Results for films that contain oxygen: ionisation energy, band gap and electron affinity

For 9 films that contain oxygen, the ionisation energy, band gap and electron affinity were calculated in VASP at the PBE+rVV10L level and are listed in the table. Structure relaxation was done earlier, with PBE.

| crystal | crystal structure | film | ionisation energy (eV) | band gap (eV) | electron affinity (eV) |
|---|---|---|---|---|---|
| TaNbO5(100) | Pmn2_1 | 5.8 Å | 6.196 | 2.27 | 3.93 |
| LuTaO4(001) | P2/c | 10.5 Å | 6.582 | 3.52 | 3.06 |
| Ta2O5(010) | Cmmm | 19.7 Å | 5.624 | 0.95 | 4.67 |
| TiO2(010) | Pnma | 9.4 Å | 7.336 | 2.87 | 4.47 |
| In2O3(0001) | R-3c | 7.4 Å | 6.625 | 1.49 | 5.14 |
| SnO2(100) | Pbcn | 9.6 Å | 7.921 | 0.98 | 6.94 |
| HfSnO4(001) | P2/c | 7.9 Å | 5.967 | 2.09 | 3.88 |
| HfO2(100) | P4_2/nmc | 5.4 Å | 4.773 | 2.44 | 2.33 |
| Ge2N2O(110) | Imm2 | 11.8 Å | 6.830 | 1.65 | 5.18 |

The band gap is largest for LuTaO4(001) and smallest for Ta2O5(010), with values of 3.52 eV and 0.95 eV. The electron affinity mostly runs against the band gap. A crystal whose band gap is larger usually has a smaller electron affinity.

Compare TiO2(010) and HfSnO4(001): the band gap of TiO2(010) is larger (2.87 eV against 2.09 eV), while its electron affinity of 4.47 eV is larger than the 3.88 eV of HfSnO4(001). Ge2N2O(110) and Ta2O5(010) also go against the trend: Ge2N2O(110) has the larger band gap (1.65 eV against 0.95 eV), yet its electron affinity is larger than that of Ta2O5(010) (5.18 eV against 4.67 eV).